Calculations with VASP at the PBEsol level have now been completed for 18 crystals that contain tantalum, and the table gives their density, formation energy and mean nearest-neighbour distance. Mean atomic masses were taken from the formulas, not from the calculations.

```
crystal         structure  density (g/cm³)  mean atomic mass (u)  formation energy (eV/atom)  mean nearest-neighbour distance (Å)
Ba2TaBiSe6          Fm-3m             6.35                   114                     -0.9874                                 2.80
Ta2NbW3              Cmmm            16.90                   168                     -0.0635                                 2.77
Ta3Pt5W2           P4/mmm            20.12                   189                     -0.4638                                 2.76
Ta3Si5             P4/mmm             9.55                    85                      0.0048                                 2.72
Ta3Nb3Sn2            Pmm2            12.09                   132                     -0.1540                                 2.67
Ta3NbAl8             P3m1             7.62                    71                     -0.2128                                 2.65
Ti3TaSi3Ge           Pmm2             6.73                    60                     -0.5109                                 2.57
ZrTaWSi6               P2             7.93                    69                     -0.5355                                 2.56
TaNbCl8              P422             3.08                    56                     -1.3334                                 2.51
Ti3TaSi8               Cm             5.39                    46                     -0.6018                                 2.49
Ta2W3MoB2P2            Pm            13.89                   109                     -0.4060                                 2.27
Ta2Nb3C5             R-3m            10.59                    70                     -0.6563                                 2.22
Ta4C3                 R3m            14.85                   109                     -0.6315                                 2.18
Ta2Nb3N5             R-3m            11.23                    71                     -1.1608                                 2.18
Ta2Nb4N3             C2/m            10.88                    86                     -1.0958                                 2.14
TaNb3N4            P2_1/m            10.14                    64                     -1.2013                                 2.13
TaNbO4             P2_1/c             8.01                    56                     -2.6730                                 2.01
Na2Li2Ta3NbO12         R3             6.51                    44                     -2.7107                                 1.98
```

The highest density in the table belongs to Ta3Pt5W2, at 20.12 g/cm³, and the lowest to TaNbCl8, at 3.08 g/cm³. Crystals with a higher mean atomic mass mostly have a higher density as well, though not in every case.

For Ba2TaBiSe6 and Ta2Nb3C5, things go the other way: Ba2TaBiSe6 leads in mean atomic mass with 114 u against 70 u, but its density is lower, at 6.35 g/cm³ compared with 10.59 g/cm³. For Ba2TaBiSe6 the atoms are heavier than for Ta2Nb3C5, yet the density is lower. The reason is the larger volume per atom of Ba2TaBiSe6, 29.8 Å³ against 11.0 Å³, as density equals mean atomic mass over volume per atom. Averaged over the 4 crystals that contain tungsten, the density is 14.71 g/cm³, compared with 8.79 g/cm³ for all others.

Some of these crystals exist only on paper, and calculations like these do not tell whether all of them can be made.